For 9 point defects in crystals that contain oxygen, the table gives the maximum shift of a host atom and density of states near the Fermi level as calculated with PBE in Quantum ESPRESSO.

```
crystal     crystal structure                                               defect  max. shift of a host atom (Å)  DOS within 0.4 eV of the Fermi level (states/eV per atom)
Zr4H7O                  P-43m                    Zr interstitial, cell of 25 atoms                            1.0                                                      0.248
Ba3Ti2TaO9             P4/mmm                    Ti interstitial, cell of 31 atoms                            0.4                                                      0.344
Sr2TiRuO6              P4/mmm           O vacancy (next to 2 Ru), cell of 29 atoms                            0.2                                                      0.523
CuO                  P4_2/mmc                         Cu vacancy, cell of 31 atoms                            0.2                                                      0.548
HfIrRu2O8                Pmmm  O vacancy (next to 1 Hf and 2 Ru), cell of 23 atoms                            0.1                                                      0.585
BaTi2As2O              P4/mmm                         As vacancy, cell of 23 atoms                            0.1                                                      0.677
RuO2                 P4_2/mnm                          O vacancy, cell of 23 atoms                            0.1                                                      0.726
ZrTi2O                   Cmmm                         Ti vacancy, cell of 31 atoms                            0.1                                                      0.773
Zr10Al6O                P-31m           Zr vacancy (site 3 of 3), cell of 33 atoms                            0.2                                                      0.902
```

The density of states near the Fermi level mostly decreases as the maximum shift of a host atom increases: a larger maximum shift of a host atom usually comes with a lower density of states near the Fermi level. Compared with the O vacancy in HfIrRu2O8, the Zr vacancy in Zr10Al6O has a larger maximum shift of a host atom (0.2 Å against 0.1 Å) but a higher density of states near the Fermi level (0.902 states/eV per atom against 0.585 states/eV per atom), contrary to the trend.